Using UPET 0.3.1 with PET-OMat-S+D3(BJ), the mean nearest-neighbour distance, density and formation energy of 17 crystals that contain molybdenum were calculated, and they are listed in the following table.

| crystal | structure | mean nearest-neighbour distance (Å) | density (g/cm³) | formation energy (eV/atom) |
|---|---|---|---|---|
| MoSeS | P-6m2 | 2.46 | 6.2 | -0.8421 |
| MoSe2 | P6_3/mmc | 2.53 | 7.1 | -0.6836 |
| WMoS4 | Pmma | 2.40 | 6.4 | -0.9807 |
| Mo2TeSe3 | P-6m2 | 2.56 | 7.4 | -0.5645 |
| WMo2Si6 | C222 | 2.54 | 7.7 | -0.5248 |
| WMoTeSe3 | Pmn2_1 | 2.56 | 8.5 | -0.5021 |
| W3MoSe4S4 | Pm | 2.45 | 8.0 | -0.7802 |
| W3MoTe2Se3S3 | Pm | 2.49 | 8.4 | -0.5833 |
| Mo4TeSe7 | Cm | 2.54 | 7.2 | -0.6263 |
| Mo2SeS3 | Pm | 2.42 | 5.6 | -0.9293 |
| MoSeS | C2/m | 2.44 | 6.1 | -0.8498 |
| MoTeSe | Pnma | 2.59 | 7.5 | -0.4696 |
| W2MoSe2S4 | Cm | 2.43 | 7.6 | -0.8513 |
| W2MoSe3S3 | Cm | 2.44 | 7.8 | -0.7833 |
| W3MoTe2Se6 | Pm | 2.56 | 9.0 | -0.4570 |
| Mo4Te3SeS4 | Pm | 2.48 | 6.5 | -0.6867 |
| Mo3TeSeS4 | Cm | 2.44 | 6.0 | -0.8318 |

The mean nearest-neighbour distance and the formation energy tend to rise together: a larger mean nearest-neighbour distance usually goes with a higher formation energy. Compared with W2MoSe3S3, MoSeS (P-6m2) has a larger mean nearest-neighbour distance (2.46 Å against 2.44 Å) but a lower formation energy (-0.8421 eV/atom against -0.7833 eV/atom), which runs against the trend.

These calculations do not show whether all of these crystals can be made, and some of them exist only on paper.